## C-axis Drude plasma energy, formation energy and lattice parameter a of crystals of space group P3m1 that contain nitrogen

Below are the c-axis Drude plasma energy, formation energy and lattice parameter a of 15 crystals of space group P3m1 that contain nitrogen. We calculated them with r2SCAN, using the unnamed plane-wave code.

| crystal | c-axis Drude plasma energy (eV) | formation energy (eV/atom) | a (Å) |
|---|---|---|---|
| Hf2TiC2N | 4.07 | -1.3904 | 3.195 |
| Al3PN2 | 1.39 | -0.9888 | 3.313 |
| HfWCN | 1.25 | -0.6872 | 2.987 |
| ZrHf2C2N | 4.28 | -1.4452 | 3.273 |
| TiMoN | 5.24 | -0.9430 | 3.001 |
| Hf2WCN2 | 1.68 | -0.9352 | 3.015 |
| ZrMo2CN2 | 2.91 | -0.5929 | 3.111 |
| TaWN | 7.94 | -0.3706 | 3.027 |
| Ta2V2CN | 4.59 | -0.7819 | 3.006 |
| ZrNb2CN2 | 7.06 | -1.1956 | 3.182 |
| Ta2NbCN2 | 1.38 | -1.0117 | 2.976 |
| HfNbN | 3.17 | -1.2028 | 3.159 |
| Ga2InAsN2 | 1.39 | -0.1404 | 3.563 |
| Zr2TaC2N | 4.27 | -1.2014 | 3.251 |
| Ta3VN2 | 5.83 | -0.9131 | 3.031 |

TaWN has the highest c-axis Drude plasma energy in the table, at 7.94 eV. HfWCN has the lowest c-axis Drude plasma energy, at 1.25 eV. Sorting by c-axis Drude plasma energy does not sort by formation energy. In this set they seem unrelated. Compare Ta2NbCN2 and Ga2InAsN2. The c-axis Drude plasma energy is nearly equal, 1.38 eV against 1.39 eV, but the formation energy is not: -1.0117 eV/atom for Ta2NbCN2, -0.1404 eV/atom for Ga2InAsN2.